**Tabulated formation energy, density of states near the Fermi level and density of crystals that contain nickel**

Calculations with PBE in CP2K 2026.2 provided the formation energy, density of states near the Fermi level and density of 16 crystals that contain nickel, which are listed in the table below.

| crystal | structure | formation energy (eV/atom) | DOS within 0.2 eV of the Fermi level (states/eV per atom) | density (g/cm³) |
|---|---|---|---|---|
| Ni3Ag3Mo2 | Pm | 0.3958 | 0.93 | 9.73 |
| In2NiCu2Ag | P-6m2 | 0.0990 | 0.33 | 8.80 |
| TaNiH | Amm2 | -0.0234 | 0.74 | 12.96 |
| Ni4BiAs3 | Pmm2 | -0.1409 | 0.67 | 8.59 |
| Ni4PtSi5 | P4/mmm | -0.2153 | 0.35 | 7.83 |
| Ni3MoSi2Ge2 | Pm | -0.2207 | 0.48 | 7.08 |
| Hf2CoNi2Si4 | Imm2 | -0.3061 | 0.67 | 7.65 |
| TiCoNiSi6 | P3m1 | -0.3393 | 0.26 | 4.32 |
| HfNiSiGe | Pm | -0.3437 | 0.54 | 8.82 |
| LaZnNi | P-62m | -0.3621 | 0.70 | 7.13 |
| Al3Ni3Ru2 | Pmm2 | -0.3809 | 0.92 | 7.49 |
| NiPdSiGe | Pmc2_1 | -0.3923 | 0.30 | 7.60 |
| ZrNi | Cmcm | -0.4659 | 0.71 | 7.37 |
| CoNiSi2 | Pmc2_1 | -0.4796 | 0.35 | 6.02 |
| Al2Ni3P | R-3m | -0.4813 | 0.41 | 5.91 |
| ZrAlNi | P-62m | -0.6661 | 0.54 | 6.10 |

In general, a higher formation energy goes with a higher density, although the trend is not strict. One counterexample is TiCoNiSi6, whose formation energy of -0.3393 eV/atom is higher than that of ZrNi (-0.4659 eV/atom). Its density of 4.32 g/cm³ is nevertheless lower than the 7.37 g/cm³ found for ZrNi. Although the formation energy of TiCoNiSi6 (-0.3393 eV/atom) is close to that of HfNiSiGe (-0.3437 eV/atom), their density differs clearly: 4.32 g/cm³ against 8.82 g/cm³.